Below are density and maximum zone-centre phonon frequency without LO shift of 15 crystals that contain iridium. All values were calculated with MACE-MPA-0 in MACE.

```
crystal             density (g/cm³)  max. phonon at Γ, no LO shift (cm⁻¹)
Sr2Ir2O5 (P4/mmm)             8.499                                756.96
Al7CoCu4Ir4 (Cmm2)            9.791                                454.58
Ir4Si3Ge (Pm)                12.990                                419.73
PtIrRu3Si5 (P4mm)            10.514                                399.48
Co2PdIrSi4 (Pm)               8.345                                383.65
NiIrSi4 (P4/mmm)              6.921                                361.67
Al2CuIr (P4/mmm)              9.608                                358.40
Ni2Ir2SiGe (P-6m2)           13.180                                333.80
Ti2Co5Ir (Amm2)               9.844                                242.57
Ti2Cu3IrW2 (I4mm)            12.189                                236.68
Nb2Co3Ir3 (P-4m2)            14.112                                219.15
NbCo3Ir3Mo (Pm)              14.507                                218.28
Co2Ir2Ru (I4/mmm)            15.243                                217.76
CuIr (P4/mmm)                15.960                                208.78
PdIr (P4/mmm)                16.873                                185.27
```

Crystals with a higher maximum zone-centre phonon frequency without LO shift mostly have a lower density, with some exceptions. One exception: the maximum zone-centre phonon frequency without LO shift of Al7CoCu4Ir4 is higher than that of NiIrSi4, 454.58 cm⁻¹ against 361.67 cm⁻¹, yet its density, 9.791 g/cm³, is higher than 6.921 g/cm³. The same holds for Ir4Si3Ge and Al2CuIr, with 419.73 cm⁻¹ and 358.40 cm⁻¹ for maximum zone-centre phonon frequency without LO shift, and 12.990 g/cm³ and 9.608 g/cm³ for density. So Ir4Si3Ge combines the higher maximum zone-centre phonon frequency without LO shift with the higher density. The maximum zone-centre phonon frequency without LO shift of Sr2Ir2O5, 756.96 cm⁻¹, is the highest in the table. That of PdIr, 185.27 cm⁻¹, is the lowest.